I have now computed effective hole mass and volume per atom for 12 crystals that contain lithium with PBE, running GPAW, and the results are collected in the following table. The mean atomic mass column is taken from the formulas and not from any of the runs.

```
crystal              hole mass (mₑ)  mean atomic mass (u)  volume per atom (Å³)
NaLiC2 (Imm2)                 2.035                 13.49                 15.38
Li6AsP (P-6m2)                0.519                 18.44                 15.52
Li8HfO6 (R-3)                 1.295                 22.00                  9.22
LiNbO3 (R-3)                  1.912                 29.57                 11.44
Na3Li3As2 (P3m1)              0.294                 29.95                 21.10
CaLiAs (P-62m)                0.275                 40.65                 21.20
BaLiPdH3 (P6_3/mmc)           0.478                 42.29                 14.88
LiCrAsCl (P3m1)               1.786                 42.33                 18.07
KLiTe2H2 (Pm)                 0.804                 50.54                 28.83
CsRbLi4Br6 (C2/m)             0.987                 60.46                 29.41
SrLi3AlTe4 (P-43m)            0.826                 71.76                 31.82
LiAg3I4 (C2/m)                0.539                104.77                 29.03
```

Broadly, a crystal with a larger volume per atom also has a higher mean atomic mass in these results. I note an exception in NaLiC2 compared with Li8HfO6: its volume per atom is larger (15.38 Å³ versus 9.22 Å³), while its mean atomic mass is lower (13.49 u versus 22.00 u). I find the largest volume per atom for SrLi3AlTe4, at 31.82 Å³, and the smallest volume per atom for Li8HfO6, at 9.22 Å³.